The substitution energy and gap between filled and empty levels of selenium-doped crystals that contain oxygen

This table holds calculated substitution energy and gap between filled and empty levels for 13 selenium-doped crystals that contain oxygen. The method was PBEsol, run in VASP 6.6.1.

<table>
<tr><th>crystal</th><th>crystal structure</th><th>defect</th><th>substitution energy (eV)</th><th>gap between filled and empty levels (eV)</th></tr>
<tr><td>Sr3Sc2Cu2S2O5</td><td>I4/mmm</td><td>Se-doped, cell of 28 atoms</td><td>0.183</td><td>1.796</td></tr>
<tr><td>SrSO3</td><td>P2_1/m</td><td>Se-doped, cell of 30 atoms</td><td>1.647</td><td>4.073</td></tr>
<tr><td>BaScIO2</td><td>Cmcm</td><td>Se-doped, cell of 30 atoms</td><td>2.358</td><td>0.064</td></tr>
<tr><td>LaTaN2O</td><td>Fmmm</td><td>Se-doped, cell of 30 atoms</td><td>2.492</td><td>0.000</td></tr>
<tr><td>PbO2</td><td>rutile</td><td>Se-doped, cell of 24 atoms</td><td>2.493</td><td>0.094</td></tr>
<tr><td>Si2N2O</td><td>Cmc2_1</td><td>Se-doped, cell of 60 atoms</td><td>4.742</td><td>4.530</td></tr>
<tr><td>Y2Si2O7</td><td>P2_1/m</td><td>Se-doped, cell of 44 atoms</td><td>4.836</td><td>4.349</td></tr>
<tr><td>Ca2Ga2O5</td><td>Ima2</td><td>Se-doped, cell of 36 atoms</td><td>4.913</td><td>1.864</td></tr>
<tr><td>NbGaO4</td><td>C2/m</td><td>Se-doped, cell of 36 atoms</td><td>5.023</td><td>1.951</td></tr>
<tr><td>Ca3GeO</td><td>Pm-3m</td><td>Se-doped, cell of 40 atoms</td><td>5.227</td><td>0.000</td></tr>
<tr><td>ZnGa2O4</td><td>spinel</td><td>Se-doped, cell of 28 atoms</td><td>5.879</td><td>0.280</td></tr>
<tr><td>Ca2SiO4</td><td>I4/mmm</td><td>Se-doped, cell of 35 atoms</td><td>7.576</td><td>3.835</td></tr>
<tr><td>SiO2</td><td>P6_322</td><td>Se-doped, cell of 36 atoms</td><td>8.407</td><td>3.705</td></tr>
</table>

Sorting by the substitution energy does not sort the gap between filled and empty levels in any clear way. Compare Se-doped Y2Si2O7 and Se-doped Ca2Ga2O5. Their substitution energy is close, at 4.836 eV and 4.913 eV. Their gap between filled and empty levels is far apart, at 4.349 eV and 1.864 eV.

Defect energies refer to exchange of atoms with the pure elements. The defects are neutral.